## Calculated mean nearest-neighbour distance and formation energy for crystals of space group Pm

The table lists mean nearest-neighbour distance and formation energy for 12 crystals of space group Pm. All values were calculated with PBE in VASP 6.6.1.

```
crystal,mean nearest-neighbour distance (Å),formation energy (eV/atom)
Si2PbN4,1.8345,-0.12
MgZn6CdO8,2.0110,-1.52
In2Ag5AuO4,2.1126,-0.20
Co3Ni5Si8,2.2825,-0.52
In8Sb3N5,2.3020,0.28
TaBiS5,2.3130,-0.28
Ta3NbS10,2.3684,-0.63
SiGeSn4P8,2.4033,0.19
Zr3CoRuWSi3,2.5513,-0.79
Cd8TeSe3S4,2.6127,-0.59
In2CuAg3Sn2,2.8164,0.04
GeSn4Pb3,2.8478,0.15
```

Knowing the mean nearest-neighbour distance of a crystal in this table says little about its formation energy. Of all crystals in the table, GeSn4Pb3 has the largest mean nearest-neighbour distance, with 2.8478 Å. Si2PbN4 has the smallest, with 1.8345 Å. For Co3Ni5Si8 the mean nearest-neighbour distance is 2.2825 Å, and for In8Sb3N5 it is 2.3020 Å. These are close. The formation energy is -0.52 eV/atom and 0.28 eV/atom, which is a clear difference.